### Table of defect formation energy and maximum gap near the Fermi level for point defects in crystals that contain oxygen

This table contains calculated values of defect formation energy and maximum gap near the Fermi level for 9 point defects in crystals that contain oxygen. The calculations used PBEsol and were carried out in VASP 6.6.1.

| crystal | crystal structure | defect | defect formation energy (eV) | max. gap near the Fermi level (eV) |
|---|---|---|---|---|
| ZrHf2TiO8 | Pm | Ti interstitial, cell of 25 atoms | 2.43 | 2.756 |
| NaTaGeO5 | C2/c | O vacancy (next to 1 Ge and 1 Ta), cell of 31 atoms | 3.72 | 2.682 |
| ScAl2GaO6 | R3 | Ga vacancy, cell of 39 atoms | 8.73 | 4.346 |
| BiSbO4 | C2/c | Bi-on-Sb antisite, cell of 36 atoms | 2.47 | 2.055 |
| Na2SeO4 | Fddd | Se interstitial, cell of 29 atoms | 2.30 | 2.409 |
| Na3CuO2 | Ibam | Na vacancy (4-fold site), cell of 23 atoms | 1.43 | 1.328 |
| BaTi2PbO6 | Pmm2 | H interstitial, cell of 31 atoms | 0.73 | 2.066 |
| CaZnO2 | P3m1 | Ca-on-Zn antisite (site 2 of 3), cell of 36 atoms | −3.48 | 1.381 |
| Hf2TiSnO8 | Immm | Ti-on-Hf antisite, cell of 24 atoms | 1.64 | 1.721 |

The largest value of maximum gap near the Fermi level is found for the Ga vacancy in ScAl2GaO6, the smallest for the Na vacancy in Na3CuO2. The two values are 4.346 eV and 1.328 eV. The data show a tendency for a higher defect formation energy to go with a larger maximum gap near the Fermi level.

The Bi-on-Sb antisite in BiSbO4 and the Se interstitial in Na2SeO4 deviate from this tendency. The Bi-on-Sb antisite in BiSbO4 has the higher defect formation energy of the two (2.47 eV against 2.30 eV), yet its maximum gap near the Fermi level is smaller than that of the Se interstitial in Na2SeO4 (2.055 eV against 2.409 eV). The Ti-on-Hf antisite in Hf2TiSnO8 and the H interstitial in BaTi2PbO6 also run counter to the tendency. Of the two, the Ti-on-Hf antisite in Hf2TiSnO8 has the higher defect formation energy (1.64 eV versus 0.73 eV), while its maximum gap near the Fermi level is smaller (1.721 eV versus 2.066 eV).